This table gives 15 crystals of space group Imm2 with their maximum zone-centre phonon frequency without LO shift and transverse speed of sound, calculated in VASP with PBEsol.

```json
[
  {"crystal": "TaNbBi2", "max. phonon at Γ, no LO shift (cm⁻¹)": 214.2, "transverse speed of sound (km/s)": 1.96},
  {"crystal": "Hg3TeSeS", "max. phonon at Γ, no LO shift (cm⁻¹)": 219.3, "transverse speed of sound (km/s)": 1.31},
  {"crystal": "Ga2In3As5", "max. phonon at Γ, no LO shift (cm⁻¹)": 249.2, "transverse speed of sound (km/s)": 2.39},
  {"crystal": "Cd2HgSeS2", "max. phonon at Γ, no LO shift (cm⁻¹)": 281.0, "transverse speed of sound (km/s)": 1.64},
  {"crystal": "AlIn2Sb3", "max. phonon at Γ, no LO shift (cm⁻¹)": 300.0, "transverse speed of sound (km/s)": 2.11},
  {"crystal": "In3Sb2P", "max. phonon at Γ, no LO shift (cm⁻¹)": 300.0, "transverse speed of sound (km/s)": 2.08},
  {"crystal": "AlGa4Sb5", "max. phonon at Γ, no LO shift (cm⁻¹)": 315.3, "transverse speed of sound (km/s)": 2.41},
  {"crystal": "GaIn2AsP2", "max. phonon at Γ, no LO shift (cm⁻¹)": 331.4, "transverse speed of sound (km/s)": 2.68},
  {"crystal": "Al2GaSbP2", "max. phonon at Γ, no LO shift (cm⁻¹)": 412.9, "transverse speed of sound (km/s)": 3.26},
  {"crystal": "TiMoP2", "max. phonon at Γ, no LO shift (cm⁻¹)": 423.3, "transverse speed of sound (km/s)": 4.32},
  {"crystal": "Ga3AsPN", "max. phonon at Γ, no LO shift (cm⁻¹)": 456.6, "transverse speed of sound (km/s)": 3.22},
  {"crystal": "YSc3InN5", "max. phonon at Γ, no LO shift (cm⁻¹)": 607.7, "transverse speed of sound (km/s)": 4.82},
  {"crystal": "Al3B2As3P2", "max. phonon at Γ, no LO shift (cm⁻¹)": 629.1, "transverse speed of sound (km/s)": 3.96},
  {"crystal": "Al3PN2", "max. phonon at Γ, no LO shift (cm⁻¹)": 652.4, "transverse speed of sound (km/s)": 5.17},
  {"crystal": "TaVN2", "max. phonon at Γ, no LO shift (cm⁻¹)": 675.0, "transverse speed of sound (km/s)": 4.74}
]
```

On the whole, maximum zone-centre phonon frequency without LO shift follows transverse speed of sound: the higher the transverse speed of sound, the higher the maximum zone-centre phonon frequency without LO shift, with exceptions. Ga2In3As5 and In3Sb2P go against this: Ga2In3As5 has the higher transverse speed of sound (2.39 km/s against 2.08 km/s) but the lower maximum zone-centre phonon frequency without LO shift (249.2 cm⁻¹ against 300.0 cm⁻¹). For the 4 crystals that contain nitrogen, mean transverse speed of sound is 4.49 km/s. For all others it is 2.56 km/s.

Some of these crystals exist only on paper, and calculations of this kind do not show which ones can be made.